Band gaps of crystals that contain bromine

The band gaps in this table were calculated for 9 crystals that contain bromine with r2SCAN. The calculations were run in Quantum ESPRESSO 7.5. The crystal structures had been relaxed with PBE before these calculations. The mean atomic mass follows from the formula, so it is not a calculated result.

| crystal | structure | band gap (eV) | mean atomic mass (u) |
|---|---|---|---|
| Cs2Ca2BrCl5 | I4/mmm | 5.6 | 60.31 |
| CsCaBr3 | cubic perovskite | 5.0 | 82.54 |
| Cs5RbBr6 | P2/m | 4.8 | 102.45 |
| Rb2BrCl | P4/mmm | 4.7 | 71.57 |
| Cs2IBr | P4/mmm | 4.3 | 118.16 |
| Rb2IBr | P4/mmm | 3.9 | 94.44 |
| K2IBr | P4/mmm | 3.8 | 71.25 |
| Mg2PBr | P3m1 | 2.4 | 39.87 |
| TaBrO2 | P4/mmm | 1.4 | 73.21 |

Cs2Ca2BrCl5 shows the largest band gap in the table (5.6 eV), while the smallest belongs to TaBrO2 (1.4 eV). No clear connection between the mean atomic mass and the band gap can be seen among these crystals.